The minimum optical phonon frequency, lattice parameter b and shear modulus of 15 crystals of space group P2 that contain oxygen were computed at the CHGNet 0.3.0 level with the chgnet package. The table below gives the results.

```
crystal     min. optical phonon at Γ (cm⁻¹)  b (Å)  shear modulus (GPa)
ZrHfNbMoO8                               59   5.74                   23
Hf2TiNbO8                                65   5.60                   24
MgZnMo2O8                                69   5.79                   25
ZnCdW2O8                                 66   5.93                   26
Hf2TiTaO8                                72   5.63                   26
NbVIn2O8                                 93   5.80                   29
WSn3O8                                   79   5.84                   31
MgCdW2O8                                 71   5.90                   32
Hf2TiMoO8                                68   5.60                   32
MgZnW2O8                                 74   5.78                   38
GaCuW2O8                                 88   5.73                   42
NbIn2SbO8                                98   5.86                   44
MgZnTe2O8                                90   5.70                   46
Hf2WSiO8                                 79   5.59                   60
Hf2SiPbO8                                79   5.69                   76
```

A higher minimum optical phonon frequency tended to go with a higher shear modulus. An exception appeared between NbVIn2O8 and MgZnW2O8. The minimum optical phonon frequency was 93 cm⁻¹ for NbVIn2O8 and 74 cm⁻¹ for MgZnW2O8, but the shear modulus was 29 GPa and 38 GPa, so the shear modulus of NbVIn2O8 was lower. A further departure was recorded for Hf2TiTaO8 relative to Hf2TiMoO8. Its minimum optical phonon frequency was higher (72 cm⁻¹ against 68 cm⁻¹), and its shear modulus was nevertheless lower (26 GPa against 32 GPa). For the 3 entries that contain molybdenum, the mean minimum optical phonon frequency came to 65 cm⁻¹. For the others it came to 80 cm⁻¹.